**Table of minimum direct gap, electron affinity and ionisation energy for films with (001) faces**

For each of 13 films with (001) faces, the table gives the minimum direct gap, electron affinity and ionisation energy as calculated with WC in SIESTA. The geometries were taken from a prior relaxation with PBEsol.

```
crystal         crystal structure                   film  minimum direct gap (eV)  electron affinity (eV)  ionisation energy (eV)
Zr3S2O4(001)                    –  8 Å, S at the surface                      1.6                    5.19                   6.586
ZnSiO3(001)                  C2/m                 22.1 Å                      2.8                    4.94                   7.714
NiP2(001)                    Pa-3                  5.4 Å                      0.4                    4.87                   5.020
SiGeN2O(001)                 P2_1                 14.4 Å                      3.1                    3.63                   6.428
ZrTiO4(001)                  P2/c                 10.2 Å                      2.3                    3.59                   5.848
LiNbO3(001)                  C2/c                  4.9 Å                      3.0                    3.34                   6.195
PbS(001)                rock salt                 11.8 Å                      1.2                    3.18                   4.387
CaTe(001)               rock salt                 18.9 Å                      1.7                    2.78                   4.504
SrWO4(001)                 I4_1/a                  5.9 Å                      4.5                    2.26                   6.739
Na2SO4(001)                  Fddd                  6.2 Å                      5.0                    1.88                   6.860
CsSrBr3(001)                 Pnma                  8.1 Å                      4.6                    1.48                   6.046
ZrHfO4(001)                  P2_1                  5.2 Å                      3.6                    0.96                   4.353
BaLa2HfO6(001)             P2_1/c                 17.4 Å                      3.5                    0.43                   3.801
```

The table shows a broad inverse relation between minimum direct gap and electron affinity: a larger minimum direct gap usually accompanies a smaller electron affinity. The trend does not hold for ZnSiO3(001) relative to PbS(001): minimum direct gap 2.8 eV against 1.2 eV, electron affinity 4.94 eV against 3.18 eV. The crystal with the larger minimum direct gap thus has the larger electron affinity.

The tendency also fails for SiGeN2O(001) relative to CaTe(001). With a larger minimum direct gap (3.1 eV against 1.7 eV), SiGeN2O(001) has an electron affinity of 3.63 eV, which is larger than the 2.78 eV of CaTe(001). Zr3S2O4(001) has the largest electron affinity in the table, 5.19 eV. The smallest is that of BaLa2HfO6(001), 0.43 eV.